In what follows, 13 crystals that contain palladium are compared by their shear modulus, minimum optical phonon frequency, maximum zone-centre phonon frequency without LO shift and bulk modulus, all calculated with PET-OMat-S in UPET 0.3.1.

| crystal | structure | shear modulus (GPa) | min. optical phonon at Γ (cm⁻¹) | max. phonon at Γ, no LO shift (cm⁻¹) | bulk modulus (GPa) |
|---|---|---|---|---|---|
| NiPd2RuSi4 | Pm | 74.88 | 112.3 | 426.85 | 164 |
| CoPd3Si4 | Pm | 60.16 | 97.8 | 399.52 | 154 |
| Co3PdSi8 | C2/m | 43.24 | 78.4 | 390.04 | 143 |
| Pd8Si5Ge3 | Cm | 46.37 | 68.5 | 346.72 | 134 |
| AlFeCo3Pd3 | P-4m2 | 48.37 | 95.5 | 304.79 | 143 |
| MnFe2Ni4Pd | Pmmm | 71.26 | 106.3 | 273.94 | 158 |
| CoNi2PdGe4 | Pm | 54.13 | 96.5 | 272.47 | 138 |
| Ni3Pd | P6_3/mmc | 60.01 | 95.2 | 262.77 | 187 |
| In2Ni2Pd | P3m1 | 31.11 | 55.2 | 245.85 | 106 |
| Cu4AuPd3 | Pmm2 | 46.24 | 61.0 | 226.05 | 151 |
| Pd5Pt | Pmmm | 40.75 | 52.6 | 205.27 | 175 |
| Cd7Pd3 | Im-3m | 6.11 | -29.0 | 180.70 | 61 |
| AgPdSn8 | C222 | 11.78 | 25.8 | 145.10 | 45 |

Where the shear modulus is higher, the minimum optical phonon frequency is usually higher too. An exception appears with Pd8Si5Ge3 and Co3PdSi8. Although Pd8Si5Ge3 has the higher shear modulus (46.37 GPa against 43.24 GPa), its minimum optical phonon frequency of 68.5 cm⁻¹ is lower than the 78.4 cm⁻¹ of Co3PdSi8. Across the table, the minimum optical phonon frequency is highest for NiPd2RuSi4 (112.3 cm⁻¹) and lowest for Cd7Pd3 (-29.0 cm⁻¹). Negative values in the phonon table are the conventional way of listing imaginary frequencies. Where they occur, the structure is not stable in the form given.